This entry holds the mean nearest-neighbour distance and density of 15 crystals of space group Pnma that contain oxygen, as calculated with CHGNet 0.3.0 in the chgnet package. The mean atomic mass is not a calculated result. It follows directly from the formula.

\begin{tabular}{lrrr}
\hline
crystal & mean nearest-neighbour distance (Å) & density (g/cm³) & mean atomic mass (u) \\
\hline
TiO2 & 1.8497 & 2.65 & 26.62 \\
TiSO5 & 1.5689 & 2.69 & 22.85 \\
LiV2O5 & 1.7706 & 3.21 & 23.60 \\
NaMnPO4 & 1.7581 & 3.32 & 24.70 \\
ScAlO3 & 1.8503 & 3.72 & 23.99 \\
LiMnAsO4 & 1.8509 & 3.92 & 28.69 \\
MgSiO3 & 1.8545 & 3.98 & 20.08 \\
Al2GeO4F2 & 1.7992 & 4.01 & 25.40 \\
FeHO2 & 1.4197 & 4.12 & 22.21 \\
ScGaO3 & 2.0021 & 5.20 & 32.54 \\
YCrO3 & 2.0669 & 5.47 & 37.78 \\
SrNbO3 & 2.1659 & 5.61 & 45.70 \\
SrSnO3 & 2.1751 & 6.14 & 50.87 \\
LaGaO3 & 2.0934 & 6.97 & 51.33 \\
PbZrO3 & 2.2153 & 7.88 & 69.28 \\
\hline
\end{tabular}

On the whole, the mean nearest-neighbour distance rises with the mean atomic mass: where the mean atomic mass is higher, the mean nearest-neighbour distance is mostly larger too. The tendency does not hold for NaMnPO4 and MgSiO3. Although NaMnPO4 has the higher mean atomic mass, 24.70 u compared with 20.08 u, its mean nearest-neighbour distance of 1.7581 Å is smaller than the 1.8545 Å of MgSiO3. PbZrO3 has the largest mean nearest-neighbour distance here, at 2.2153 Å, and FeHO2 the smallest, at 1.4197 Å.